Point defects in crystals that contain niobium, maximum shift of a host atom and defect formation energy

Calculated maximum shift of a host atom and defect formation energy of 13 point defects in crystals that contain niobium are given below. Method: LDA. Program: GPAW.

\begin{tabular}{lrrrr}
\hline
crystal & crystal structure & defect & max. shift of a host atom (Å) & defect formation energy (eV) \\
\hline
Zr3NbO8 & Pmm2 & Zr vacancy (site 2 of 2), cell of 23 atoms & 1.12 & 8.96 \\
NbWS4 & – & Nb vacancy, sheet, cell of 35 atoms & 0.13 & 7.26 \\
TiTaNbC3 & I4mm & Ti vacancy, cell of 29 atoms & 0.08 & 6.50 \\
TiNbO4 & Cmmm & Ti vacancy, cell of 23 atoms & 0.22 & 5.04 \\
Ta2NbC3 & P-3m1 & Nb vacancy, cell of 23 atoms & 0.10 & 4.98 \\
NbW2MoSi8 & P2/m & Si vacancy (next to 2 Nb, 5 Si and 3 W), cell of 23 atoms & 0.09 & 3.32 \\
NbAlRu2 & Heusler & Ru-on-Al antisite, cell of 32 atoms & 0.04 & 3.32 \\
TiNbAlC & P-3m1 & Al interstitial, cell of 33 atoms & 0.87 & 1.76 \\
NbSiC2 & P6\_3mc & C vacancy (next to 1 Nb and 3 Si), cell of 31 atoms & 0.32 & 1.67 \\
TiNbCo4 & F-43m & Co-on-Ti antisite, cell of 24 atoms & 0.17 & 0.97 \\
Ti4TaNb2Al9 & Pmmm & Al-on-Ti antisite (site 2 of 4), cell of 32 atoms & 0.09 & 0.21 \\
Nb2GaC & P6\_3/mmc & H interstitial, cell of 33 atoms & 0.09 & 0.02 \\
TaNbWC3 & I4mm & Ta-on-Nb antisite, cell of 30 atoms & 0.11 & -0.05 \\
\hline
\end{tabular}

In this table, defect formation energy does not follow maximum shift of a host atom in any clear way. Charge state: neutral. Reference for atoms added or removed: the pure elements.